This section records the defect formation energy and maximum shift of a host atom calculated for 11 nitrogen interstitials. All values came from SevenNet-l3i5 calculations carried out in SevenNet.

| crystal | crystal structure | defect | defect formation energy (eV) | max. shift of a host atom (Å) |
|---|---|---|---|---|
| BN | zinc blende | N interstitial, cell of 55 atoms | 9.630 | 0.60 |
| Si3N4 | I-43d | N interstitial, cell of 57 atoms | 4.469 | 0.96 |
| Si3Ge3N8 | P-6 | N interstitial, cell of 29 atoms | 3.937 | 0.46 |
| ZrSi5N8 | I-4 | N interstitial, cell of 29 atoms | 2.328 | 0.91 |
| ZnAg3 | Cmmm | N interstitial, cell of 33 atoms | 1.979 | 0.25 |
| W2B | I4/mcm | N interstitial, cell of 25 atoms | 1.655 | 0.35 |
| Sc4Ir7Si6 | Im-3m | N interstitial, cell of 35 atoms | 0.435 | 0.37 |
| ZrSi | Cmcm | N interstitial, cell of 25 atoms | −0.263 | 0.11 |
| EuAl9Co2 | P6/mmm | N interstitial, cell of 25 atoms | −1.101 | 0.17 |
| ZrAlWC | P-6m2 | N interstitial, cell of 33 atoms | −1.135 | 0.13 |
| Ti8C5 | R-3m | N interstitial, cell of 27 atoms | −3.654 | 0.08 |

Of the crystals in the table, the N interstitial in BN had the highest defect formation energy, at 9.630 eV, and the N interstitial in Ti8C5 the lowest, at −3.654 eV. Crystals with a larger maximum shift of a host atom tended to have a higher defect formation energy as well. Compared with the N interstitial in ZnAg3, the N interstitial in Sc4Ir7Si6 had a larger maximum shift of a host atom, 0.37 Å against 0.25 Å, and yet a lower defect formation energy, 0.435 eV against 1.979 eV, contrary to the tendency. Averaged over the 4 crystals that contain nitrogen, the defect formation energy was 5.091 eV, and over the remaining ones −0.298 eV.